Listed below are 10 sheets that contain oxygen together with their energy above the bulk and mean nearest-neighbour distance. All values were obtained from PET-OMat-S+D3(BJ) calculations performed in UPET.

```
crystal            form  energy above the bulk (J/m²)  mean nearest-neighbour distance (Å)
Bi2S2O     single layer                         0.676                                 2.50
Tl2O           3 layers                         0.400                                 2.55
PtO2           2 layers                         0.490                                 2.05
InBrO      single layer                         0.214                                 2.34
LaIO       single layer                         0.335                                 2.75
Ta2Mo2O11  single layer                         0.416                                 1.81
MgMn2O8    single layer                         0.192                                 1.64
MgSn2O3    single layer                         0.351                                 2.07
Cu2SO4         3 layers                         0.607                                 1.60
CrMoSO5        2 layers                         0.270                                 1.72
```

Bi2S2O shows the highest energy above the bulk in the set, 0.676 J/m², while MgMn2O8 shows the lowest, 0.192 J/m². These data do not suggest a clear dependence of the energy above the bulk on the mean nearest-neighbour distance. The 3 crystals that contain sulfur have a mean energy above the bulk of 0.518 J/m², compared with 0.343 J/m² for the others.